# Table of formation energy, mean nearest-neighbour distance and density for crystals of space group Cm

The table below lists the formation energy, mean nearest-neighbour distance and density of 10 crystals of space group Cm, as calculated with MACE-MPA-0 in MACE 0.3.16. Unlike the other columns, the mean atomic mass was taken from the formula rather than calculated.

| crystal | formation energy (eV/atom) | mean nearest-neighbour distance (Å) | mean atomic mass (u) | density (g/cm³) |
|---|---|---|---|---|
| GaIn2Sb3 | −0.1272 | 2.76 | 110.77 | 5.43 |
| Mg2ZnCdTe4 | −0.6853 | 2.77 | 92.10 | 4.50 |
| ZnCd7S8 | −0.6602 | 2.52 | 69.30 | 4.52 |
| Ta3Nb4VN8 | −1.0411 | 2.19 | 67.34 | 10.44 |
| Zn3HgS4 | −0.6200 | 2.39 | 65.62 | 4.99 |
| Zr2HfMoC4 | −0.2441 | 2.21 | 63.12 | 8.12 |
| Hf2Ti2NbN5 | −1.6289 | 2.16 | 61.57 | 9.47 |
| AlGaIn2S6 | −0.6560 | 2.41 | 51.87 | 3.97 |
| YScO3 | −3.5784 | 2.12 | 36.37 | 4.33 |
| Si7C | 0.1887 | 2.15 | 26.08 | 2.44 |

- No crystal in the table exceeded Mg2ZnCdTe4 in mean nearest-neighbour distance (2.77 Å), and none fell below YScO3 (2.12 Å).
- Crystals with a larger mean nearest-neighbour distance tended to have a higher mean atomic mass as well.
- Compared with Ta3Nb4VN8, AlGaIn2S6 had a larger mean nearest-neighbour distance, 2.41 Å against 2.19 Å, and yet a lower mean atomic mass, 51.87 u against 67.34 u, contrary to the tendency.
- Although their mean nearest-neighbour distance was almost identical, 2.16 Å for Hf2Ti2NbN5 and 2.15 Å for Si7C, the two differed clearly in mean atomic mass, with 61.57 u against 26.08 u.